We calculated the substitution energy, change in volume per atom and distance to the site's neighbours for 12 antimony-doped crystals that contain selenium with rVV10 in the unnamed code, and the results are listed below.

| crystal | crystal structure | defect | substitution energy (eV) | change in volume (%) | mean distance to neighbours (Å) |
|---|---|---|---|---|---|
| PdSeS | P2_1/c | Sb-doped, cell of 24 atoms | 0.037 | -1.675 | 2.59 |
| W2Mo2Te7Se | Pm | Sb-doped, cell of 24 atoms | 0.736 | -1.275 | 2.79 |
| Mo2Te3Se | P3m1 | Sb-doped, cell of 36 atoms | 1.017 | -0.613 | 2.80 |
| WMo3Te6Se2 | Imm2 | Sb-doped, cell of 24 atoms | 1.548 | -0.008 | 2.78 |
| NbSe2 | P6_3/mmc | Sb-doped, cell of 54 atoms | 1.719 | 0.165 | 2.90 |
| TaNbPdSe6 | Cm | Sb-doped, cell of 45 atoms | 1.412 | 0.393 | 2.95 |
| VSe2 | CdI2 type | Sb-doped, cell of 27 atoms | 1.148 | 0.466 | 2.83 |
| TaSe2 | R3m | Sb-doped, cell of 24 atoms | 2.019 | 0.927 | 2.86 |
| NbSnSeS3 | Cm | Sb-doped, cell of 36 atoms | 0.932 | 2.923 | 2.50 |
| WMo2Te4Se2 | P-6m2 | Sb-doped, cell of 36 atoms | 2.591 | 3.094 | 2.78 |
| NbWSe3S | Pmm2 | Sb-doped, cell of 24 atoms | 4.385 | 3.414 | 2.70 |
| W3MoTeSe7 | Cm | Sb-doped, cell of 24 atoms | 3.615 | 4.224 | 2.83 |

The highest substitution energy belongs to Sb-doped NbWSe3S (4.385 eV), and the lowest to Sb-doped PdSeS (0.037 eV). There is a tendency here: a higher substitution energy usually goes along with a larger change in volume per atom. Here is one case that does not fit: the substitution energy is 1.548 eV for Sb-doped WMo3Te6Se2 and 0.932 eV for Sb-doped NbSnSeS3, while the change in volume per atom is -0.008 % for Sb-doped WMo3Te6Se2 and 2.923 % for Sb-doped NbSnSeS3, so Sb-doped WMo3Te6Se2 has the smaller change in volume per atom of the two. We find the same kind of exception for Sb-doped NbSe2 and Sb-doped VSe2. With 1.719 eV, Sb-doped NbSe2 has the higher substitution energy, while Sb-doped VSe2 has 1.148 eV. The change in volume per atom of Sb-doped NbSe2, however, is smaller: 0.165 % against 0.466 % for Sb-doped VSe2. Averaged over the 5 crystals that contain tungsten, the substitution energy is 2.575 eV. Over all the others, it is 1.183 eV.